The values below are calculated with PBE+D3(BJ) in VASP 6.6.1 and cover the mean nearest-neighbour distance and effective electron mass of 9 sheets that contain selenium.

| crystal | form | mean nearest-neighbour distance (Å) | electron mass (mₑ) |
|---|---|---|---|
| In4TeSe2S | 2 layers | 2.6427 | 0.17 |
| GaInSeS | 4 layers | 2.5088 | 0.17 |
| HfSe2 | 3 layers | 2.6876 | 0.33 |
| Al6Te3Se2S | single layer | 2.4949 | 0.36 |
| PtSnSe3S | single layer | 2.5020 | 0.48 |
| WMoSe2S2 | single layer | 2.4475 | 0.49 |
| WSe2 | 4 layers | 2.5373 | 0.49 |
| MoTeSe | 3 layers | 2.5988 | 0.57 |
| As2Se3 | 3 layers | 2.6567 | 0.61 |

Crystals that contain sulfur, 5 in number, reach a mean effective electron mass of 0.33 mₑ, while the others reach 0.50 mₑ. We find no clear connection between the effective electron mass and the mean nearest-neighbour distance of these crystals.